# Data: maximum gap near the Fermi level and maximum atomic spin moment of point defects in crystals that contain germanium

Below are maximum gap near the Fermi level and maximum atomic spin moment for 10 point defects in crystals that contain germanium. The values were computed with PBEsol, using GPAW. Structures: relaxed with PBE prior to these calculations.

\begin{tabular}{lrrrr}
\hline
crystal & crystal structure & defect & max. gap near the Fermi level (eV) & max. spin moment of an atom (μB) \\
\hline
Hf3Ge3N8 & R3 & C-doped, cell of 28 atoms & 0.67 & 0.26 \\
ZrHfGe2O8 & I-4 & Ga-doped, cell of 24 atoms & 3.86 & 0.07 \\
GeC & wurtzite & Co-doped, cell of 48 atoms & 1.04 & 0.65 \\
Hf2TiGeO8 & Cm & Hf vacancy (site 1 of 2), cell of 35 atoms & 2.23 & 0.40 \\
Si3Ge3N8 & R3 & Ge vacancy, cell of 27 atoms & 2.20 & 0.27 \\
Si2GeO6 & C2 & B-doped, cell of 36 atoms & 4.13 & 0.16 \\
NaLiSi2Ge2N6 & Cm & 8.33\% C & 2.26 & 0.23 \\
Mg2GeO4 & P-3m1 & Mg vacancy (site 2 of 2), cell of 27 atoms & 2.96 & 0.20 \\
Ge3N4 & P6\_3/m & Ge vacancy, cell of 27 atoms & 0.97 & 0.35 \\
Hf2SiGeO8 & I-4 & 12.5\% N & 2.75 & 0.28 \\
\hline
\end{tabular}

The maximum atomic spin moment of Co-doped GeC, 0.65 μB, is the largest in the table. That of Ga-doped ZrHfGe2O8, 0.07 μB, is the smallest. In most cases, the larger the maximum atomic spin moment, the smaller the maximum gap near the Fermi level. The tendency does not hold for the Hf vacancy in Hf2TiGeO8 and C-doped Hf3Ge3N8. Although the maximum atomic spin moment of the Hf vacancy in Hf2TiGeO8 (0.40 μB) is larger than that of C-doped Hf3Ge3N8 (0.26 μB), its maximum gap near the Fermi level (2.23 eV) is larger than that of C-doped Hf3Ge3N8 (0.67 eV).